Crystals of space group C2/m: calculated formation energy, band gap and lattice parameter c

Calculated formation energy, band gap and lattice parameter c are given below for 10 crystals of space group C2/m. All values were obtained with OFR2 using VASP.

```json
[
  {"crystal": "InSb", "formation energy (eV/atom)": 0.1084, "band gap (eV)": 0.00, "c (Å)": 5.0004},
  {"crystal": "Cr2Mo2C3", "formation energy (eV/atom)": -0.0705, "band gap (eV)": 0.00, "c (Å)": 5.0620},
  {"crystal": "Sc2C3N6", "formation energy (eV/atom)": -0.7917, "band gap (eV)": 1.77, "c (Å)": 5.0715},
  {"crystal": "Ti2Cr2C3", "formation energy (eV/atom)": -0.6100, "band gap (eV)": 0.00, "c (Å)": 5.0827},
  {"crystal": "Y2C3N6", "formation energy (eV/atom)": -0.9147, "band gap (eV)": 2.40, "c (Å)": 5.2197},
  {"crystal": "Cr2Al2C3", "formation energy (eV/atom)": 0.0975, "band gap (eV)": 0.00, "c (Å)": 5.2711},
  {"crystal": "BaW2O6", "formation energy (eV/atom)": -2.4264, "band gap (eV)": 1.33, "c (Å)": 5.9894},
  {"crystal": "Ba2TaBiO6", "formation energy (eV/atom)": -2.6550, "band gap (eV)": 2.43, "c (Å)": 6.0918},
  {"crystal": "BaW2Se6", "formation energy (eV/atom)": -0.6931, "band gap (eV)": 0.55, "c (Å)": 7.5419},
  {"crystal": "WAs2", "formation energy (eV/atom)": -0.0910, "band gap (eV)": 0.00, "c (Å)": 7.6799}
]
```

Y2C3N6 and Ba2TaBiO6 are well matched in band gap (2.40 eV, 2.43 eV) yet far apart in formation energy (-0.9147 eV/atom, -2.6550 eV/atom). Crystals with a larger band gap generally have a lower formation energy, though not without exception. The tendency does not hold for Sc2C3N6 and BaW2O6. Although Sc2C3N6 has a larger band gap (1.77 eV, against 1.33 eV for BaW2O6), its formation energy of -0.7917 eV/atom is higher than the -2.4264 eV/atom of BaW2O6. Crystals that contain chromium, of which there are 3, have a mean band gap of 0.00 eV. The rest average 1.21 eV.